**Band gap and formation energy across crystals of space group I-4**

The values in this table are band gap and formation energy for 8 crystals of space group I-4, calculated in VASP 6.6.1 at the PBE level. The mean atomic mass column comes from the chemical formula alone, not from the calculations.

```
crystal,mean atomic mass (u),band gap (eV),formation energy (eV/atom)
LaYNb2O8,45,3.96,-3.196
LaScTa2O8,56,3.77,-3.142
MnGa2S4,46,1.15,-0.665
HfSnTe4,135,0.29,-0.264
LiGe2BiP4,61,0.00,-0.045
Cu4SiGeO8,34,0.00,-1.131
GaCuBS4,39,0.00,-0.390
ZnGeSn2P4,62,0.00,0.027
```

On the whole, the formation energy goes down as the band gap goes up: where the band gap is larger, the formation energy is usually lower. An example that does not fit is HfSnTe4 against Cu4SiGeO8: 0.29 eV against 0.00 eV in band gap, but -0.264 eV/atom against -1.131 eV/atom in formation energy, so the formation energy of HfSnTe4 is higher. Among the crystals, 3 contain oxygen. Their average band gap is 2.58 eV, against 0.29 eV for the rest of the table.